All values in the table below are results of calculations with PBEsol in VASP 6.6.1. They give the maximum atomic spin moment and outward shift of the neighbours of 18 copper vacancies.

\begin{tabular}{lrrrr}
\hline
crystal & crystal structure & defect & max. spin moment of an atom (μB) & mean outward shift of neighbours (Å) \\
\hline
CoCuAg2 & Cm & Cu vacancy (next to 5 Ag, 2 Co and 5 Cu), cell of 23 atoms & 1.74 & -0.04 \\
SrTiCuH6 & F-43m & Cu vacancy, cell of 35 atoms & 0.63 & 0.09 \\
Cu2PtWO6 & R-3 & Cu vacancy, cell of 39 atoms & 0.22 & 0.10 \\
Ba2ScCuO4 & P4/mmm & Cu vacancy, cell of 31 atoms & 0.19 & 0.16 \\
CoCu & WC type & Cu vacancy, cell of 35 atoms & 1.55 & -0.03 \\
AlCoCu & P3m1 & Cu vacancy, cell of 26 atoms & 1.07 & -0.02 \\
MnAlCu2 & Heusler & Cu vacancy, cell of 31 atoms & 3.35 & -0.09 \\
Eu2CuAgP2 & P-6m2 & Cu vacancy, cell of 23 atoms & 6.53 & 0.07 \\
InCuO2 & P6\_3/mmc & Cu vacancy, cell of 31 atoms & 0.13 & 0.08 \\
AlCuCl4 & P-42c & Cu vacancy, cell of 23 atoms & 0.24 & 0.06 \\
CrCuS2 & R3m & Cu vacancy, cell of 27 atoms & 2.77 & 0.01 \\
Mn2Cu2SbAs & P4mm & Cu vacancy, cell of 23 atoms & 3.46 & -0.04 \\
LaCuO2 & R-3m & Cu vacancy, cell of 31 atoms & 0.13 & 0.19 \\
Ni2CuO4 & spinel & Cu vacancy, cell of 27 atoms & 0.00 & 0.07 \\
Al3CoCuIr & P4mm & Cu vacancy, cell of 23 atoms & 0.41 & -0.03 \\
NiCuPt & half-Heusler & Cu vacancy, cell of 23 atoms & 0.70 & -0.24 \\
Al2CoCu & P4/mmm & Cu vacancy, cell of 31 atoms & 0.35 & -0.02 \\
Na3CuO2 & Ibam & Cu vacancy, cell of 23 atoms & 0.15 & 0.43 \\
\hline
\end{tabular}

The maximum atomic spin moment ranges from 0.00 μB for the Cu vacancy in Ni2CuO4 to 6.53 μB for the Cu vacancy in Eu2CuAgP2. Crystals with a larger maximum atomic spin moment tend to have a smaller outward shift of the neighbours. A counterexample is provided by the Cu vacancy in Eu2CuAgP2 and the Cu vacancy in NiCuPt. The maximum atomic spin moment is 6.53 μB for the Cu vacancy in Eu2CuAgP2 and 0.70 μB for the Cu vacancy in NiCuPt, so that of the Cu vacancy in Eu2CuAgP2 is larger. The outward shift of the neighbours is 0.07 Å for the Cu vacancy in Eu2CuAgP2 and -0.24 Å for the Cu vacancy in NiCuPt, so that of the Cu vacancy in Eu2CuAgP2 is larger. A mean maximum atomic spin moment of 0.14 μB is found for the 6 crystals that contain oxygen, and one of 1.90 μB for the rest.